Density and mean nearest-neighbour distance of crystals with the rock-salt structure

Calculated density and mean nearest-neighbour distance for 9 crystals with the rock-salt structure. Method OFR2, program VASP. The mean atomic mass needs no calculation and is given from the formula.

```
crystal  mean atomic mass (u)  density (g/cm³)  mean nearest-neighbour distance (Å)
GaN                      41.9            7.388                               2.1112
InSb                    118.3            7.159                               3.0161
GaSb                     95.7            6.914                               2.8436
InAs                     94.9            6.987                               2.8250
AlSb                     74.4            5.339                               2.8492
MgSe                     51.6            4.305                               2.7107
GaAs                     72.3            6.472                               2.6474
CaO                      28.0            3.423                               2.3870
GaP                      50.3            5.038                               2.5506
```

The largest mean nearest-neighbour distance belongs to InSb (3.0161 Å) and the smallest to GaN (2.1112 Å). In most rows a larger mean nearest-neighbour distance goes with a higher mean atomic mass.

AlSb and GaSb go against the trend. Mean nearest-neighbour distance: 2.8492 Å and 2.8436 Å. Mean atomic mass: 74.4 u and 95.7 u, so the mean atomic mass of AlSb is lower. Group series GaN 2.1112 Å, GaP 2.5506 Å, GaAs 2.6474 Å, GaSb 2.8436 Å: mean nearest-neighbour distance goes up at each step.